**Maximum zone-centre phonon frequency without LO shift and volume per atom of crystals that contain gold**

The table below gives the maximum zone-centre phonon frequency without LO shift and volume per atom of 11 crystals that contain gold. All values were obtained from PET-OMat-S calculations carried out in UPET.

```
crystal,structure,"max. phonon at Γ, no LO shift (cm⁻¹)",volume per atom (Å³)
Co2AuBiO4,C2/m,585.5,12.316
ZnNiCuAu,F-43m,196.0,13.646
CuAu2Pt3Sn6,P-3m1,222.4,21.502
AuRuGe2,Pmn2_1,238.8,16.915
Al5Co4Au,Cm,374.1,13.674
MgAu,CsCl type,188.3,18.043
MgAuN,half-Heusler,200.8,14.499
In2Au2PdSb,R3m,151.7,23.575
FeAuP,P-62m,323.5,15.199
CuAuPdSn,Pmm2,176.3,16.792
CuAu3I4,R-3m,114.0,26.353
```

In general, the volume per atom tends to be smaller where the maximum zone-centre phonon frequency without LO shift is higher. CuAu2Pt3Sn6 and CuAuPdSn depart from this pattern: with 222.4 cm⁻¹ against 176.3 cm⁻¹, CuAu2Pt3Sn6 has the higher maximum zone-centre phonon frequency without LO shift, yet its volume per atom of 21.502 Å³ is larger than the 16.792 Å³ found for CuAuPdSn. A further exception is AuRuGe2: its maximum zone-centre phonon frequency without LO shift of 238.8 cm⁻¹ is higher than that of ZnNiCuAu (196.0 cm⁻¹), yet its volume per atom, 16.915 Å³, is larger than the 13.646 Å³ found for ZnNiCuAu. The largest volume per atom in the table is that of CuAu3I4 (26.353 Å³), and the smallest is that of Co2AuBiO4 (12.316 Å³).